# Table of work function and density of states near the Fermi level for films with (11-20) faces

Listed below are the calculated work function and density of states near the Fermi level of 9 films with (11-20) faces. All values come from PBEsol calculations carried out in SIESTA 5.4.2. All calculations use crystal structures that had previously been relaxed with PBE.

```
crystal	crystal structure	film	work function (eV)	DOS within 0.2 eV of the Fermi level (states/eV per atom)
Ru(11-20)	hcp	6.8 Å	4.3	1.47
FePd(11-20)	R-3m	5.4 Å	4.3	0.87
TaVN2(11-20)	P-6m2	7.2 Å	4.0	0.68
NbP(11-20)	WC type	6.7 Å	4.0	0.65
TaNbN2(11-20)	P-6m2	5.9 Å	3.9	0.63
Nb2AlC(11-20)	P6_3/mmc	4.7 Å	3.4	0.50
HfSi(11-20)	NiAs type	13.1 Å	4.1	0.40
Al2CuAg(11-20)	R3m	8.6 Å	3.9	0.38
GeSnC2(11-20)	R3m	5.1 Å	4.4	0.27
```

The work function and the density of states near the Fermi level show no clear relation in this table. Separating the 3 crystals that contain niobium from the rest gives a mean work function of 3.8 eV for the former and 4.2 eV for the latter.